## Computed densities of states near the Fermi level of crystals that contain molybdenum

For 9 crystals that contain molybdenum, we calculated the densities of states near the Fermi level with WC, using PySCF 2.15.1. The results are given below. Structural relaxation had been carried out with PBEsol before the present calculations. Unlike the other columns, the mean atomic mass is derived from the formula rather than calculated.

| crystal | DOS within 0.2 eV of the Fermi level (states/eV per atom) | mean atomic mass (u) |
|---|---|---|
| MoP (rock salt) | 1.18 | 63.46 |
| MoP (NiAs type) | 0.42 | 63.46 |
| MoP (P6_3/mmc) | 0.95 | 63.46 |
| Mo2AsP (P-6m2) | 0.41 | 74.45 |
| WMoSi2Ge2 (C2/m) | 0.14 | 80.20 |
| MoAs2 (C2/m) | 0.35 | 81.93 |
| TaMo2 (I4/mmm) | 0.42 | 124.28 |
| W2Mo (I4/mmm) | 0.51 | 154.54 |
| W3Mo (Cmmm) | 0.49 | 161.87 |

The density of states near the Fermi level is highest for MoP (rock salt) (1.18 states/eV per atom) and lowest for WMoSi2Ge2 (0.14 states/eV per atom). Across these crystals, the mean atomic mass does not follow the density of states near the Fermi level in any clear way. Separating the 4 crystals that contain phosphorus from the rest gives a mean density of states near the Fermi level of 0.74 states/eV per atom for this group and 0.38 states/eV per atom for the remainder.